Calculations with PBEsol in GPAW 26.7.0 supplied the band gap and effective hole mass for the 16 crystals of two elements listed here. The mean atomic mass is included for reference. It depends only on the formula and not on any calculation.

| crystal | structure | band gap (eV) | mean atomic mass (u) | hole mass (mₑ) |
|---|---|---|---|---|
| NaSi | C2/c | 1.1 | 25.5 | 0.606 |
| TiO2 | rutile | 1.9 | 26.6 | 2.834 |
| Si5Ge | Pm | 0.4 | 35.5 | 0.200 |
| Li3Sb | P6_3/mmc | 0.4 | 35.6 | 0.435 |
| ZrO2 | Pca2_1 | 3.8 | 41.1 | 1.930 |
| RbO | Immm | 1.8 | 50.7 | 2.478 |
| Sr3P4 | Fdd2 | 0.8 | 55.3 | 1.089 |
| Al2Se3 | R-3c | 1.2 | 58.2 | 0.498 |
| Sc2Se3 | P-3m1 | 1.1 | 65.4 | 0.630 |
| CsF | rock salt | 5.4 | 76.0 | 1.820 |
| Al7Te10 | R32 | 1.4 | 86.2 | 2.516 |
| K2Te3 | Pnma | 0.7 | 92.2 | 1.181 |
| Os2Si3 | P-4c2 | 0.7 | 92.9 | 0.298 |
| B2Te5 | I4/m | 0.6 | 94.2 | 0.294 |
| CdSe | P6_3mc | 0.5 | 95.7 | 0.136 |
| Cs3Bi | Fm-3m | 0.4 | 151.9 | 0.618 |

- The effective hole mass ranges from 0.136 mₑ for CdSe to 2.834 mₑ for TiO2.
- Crystals with a larger band gap tend, on the whole, to have a larger effective hole mass as well.
- One departure from the rule concerns Al2Se3 and K2Te3. Although Al2Se3 has the larger band gap (1.2 eV, compared with 0.7 eV), its effective hole mass of 0.498 mₑ is smaller than the 1.181 mₑ of K2Te3.